The table below lists the surface energy and mean nearest-neighbour distance of 12 films with (010) faces that contain molybdenum. All values were calculated with PET-MAD-S 1.6 in UPET 0.3.1.

\begin{tabular}{lrrrr}
\hline
crystal & crystal structure & film & surface energy (J/m²) & mean nearest-neighbour distance (Å) \\
\hline
W2MoSi3Ge3(010) & Cm & 7.0 Å & 1.84 & 2.5648 \\
W3MoSi8(010) & Cmmm & 7.9 Å & 2.14 & 2.5378 \\
NbMo5(010) & Cmmm & 4.5 Å & 2.69 & 2.5664 \\
NbWMo2(010) & Cmm2 & 9.1 Å & 2.89 & 2.6772 \\
Nb2WMo(010) & Cmmm & 4.5 Å & 2.66 & 2.6708 \\
W5Mo(010) & Cmmm & 6.7 Å & 3.44 & 2.6822 \\
Ti3MoN2(010) & Imm2 & 6.2 Å & 2.27 & 2.0109 \\
Ta2W2Mo(010) & Fmm2 & 6.8 Å & 3.01 & 2.7226 \\
W2MoSi5Ge(010) & Cm & 6.8 Å & 2.10 & 2.5473 \\
WMo3Si8(010) & Immm & 3.9 Å & 2.08 & 2.4947 \\
MoSiGe(010) & Fdd2 & 8.8 Å & 1.62 & 2.5364 \\
WMo(010) & Cmmm & 13.5 Å & 3.24 & 2.6897 \\
\hline
\end{tabular}

The lowest surface energy in this set, 1.62 J/m², belongs to MoSiGe(010), and the highest surface energy, 3.44 J/m², belongs to W5Mo(010). In general, the surface energy tends to be higher where the mean nearest-neighbour distance is larger. This is a tendency, not a strict rule.

An exception to this tendency is formed by W2MoSi3Ge3(010) and Ti3MoN2(010). The mean nearest-neighbour distance of W2MoSi3Ge3(010) is larger (2.5648 Å against 2.0109 Å), yet its surface energy (1.84 J/m²) is lower than that of Ti3MoN2(010) (2.27 J/m²). If Nb2WMo(010) is compared with W5Mo(010), almost equal values of mean nearest-neighbour distance are found, 2.6708 Å and 2.6822 Å. The surface energy is clearly different, though: 2.66 J/m² and 3.44 J/m².